The following table contains the net spin moment per atom and degree of spin polarisation near the Fermi level of 18 crystals of space group P-4m2. These values were obtained by calculation with PBE, run in SIESTA. Relaxation of the crystal structures had been carried out beforehand with PBEsol.

\begin{tabular}{lrr}
\hline
crystal & net moment per atom (μB) & degree of spin polarisation (\%) \\
\hline
RbCrCuN2 & 0.39 & 87.7 \\
TiTaO4 & 0.15 & 84.2 \\
Co3Ni3Cu2 & 0.84 & 74.9 \\
MnCoNi3Pd3 & 1.07 & 71.1 \\
RbVCuN2 & 0.18 & 70.5 \\
Mn3Co3Sn2 & 1.54 & 66.9 \\
FeCo4Ni3 & 1.40 & 64.1 \\
KVCuN2 & 0.18 & 60.3 \\
Fe2Ni3Pt3 & 1.19 & 56.9 \\
Fe2Co3Ni3 & 1.51 & 56.3 \\
MnCo4Ni3 & 1.44 & 37.8 \\
CrAl2FeGe2 & 0.50 & 35.9 \\
MnAl2ReSn2 & 0.45 & 31.9 \\
Ca2FeMoSi2 & 0.39 & 30.8 \\
Mn2Co3Ni3 & 1.13 & 24.5 \\
Mn3In2Re3C2 & 0.67 & 17.9 \\
Ca2MnFeSi2 & 0.54 & 16.0 \\
Co3Ni3Ru2 & 0.83 & 7.7 \\
\hline
\end{tabular}

No crystal in the table exceeded RbCrCuN2 in degree of spin polarisation near the Fermi level (87.7 %), and none fell below Co3Ni3Ru2 (7.7 %). Knowing the net spin moment per atom of a crystal in this table gave little indication of its degree of spin polarisation near the Fermi level. A mean degree of spin polarisation near the Fermi level of 73.3 % was found for the 4 crystals that contain copper, against 43.0 % for the rest.